Crystals of space group P3m1 that contain selenium compared by band gap, volume per atom and effective electron mass

The table lists band gap, volume per atom and effective electron mass for 10 crystals of space group P3m1 that contain selenium. All values were calculated with r2SCAN in the unnamed plane-wave code.

| crystal | band gap (eV) | volume per atom (Å³) | electron mass (mₑ) |
|---|---|---|---|
| Mg3Hg3SeS5 | 0.503 | 24.9 | 0.12 |
| Zn3HgSe2S2 | 1.182 | 22.6 | 0.13 |
| Zn6TeSe5 | 0.997 | 23.7 | 0.13 |
| MgCd3Te2Se2 | 0.990 | 31.6 | 0.13 |
| MgCd3Se2S2 | 1.405 | 26.4 | 0.15 |
| MgZnSe2 | 2.243 | 24.5 | 0.16 |
| Sr3GeSe | 0.786 | 34.9 | 0.21 |
| Mg3Cd3SeS5 | 1.739 | 24.6 | 0.22 |
| Mg3Zn3SeS5 | 2.461 | 21.7 | 0.22 |
| ZnPbTeSe | 0.965 | 32.8 | 0.42 |

Mg3Zn3SeS5 has the largest band gap in the table: 2.461 eV. Mg3Hg3SeS5 has the smallest: 0.503 eV. The volume per atom and the band gap tend to move in opposite directions. Crystals with a larger volume per atom mostly have a smaller band gap. Not every pair fits. For MgCd3Te2Se2, the volume per atom is 31.6 Å³, larger than the 24.9 Å³ of Mg3Hg3SeS5. Its band gap of 0.990 eV is larger than the 0.503 eV of Mg3Hg3SeS5. Mg3Hg3SeS5 and MgZnSe2 have nearly the same volume per atom: 24.9 Å³ and 24.5 Å³. Their band gaps differ clearly: 0.503 eV and 2.243 eV.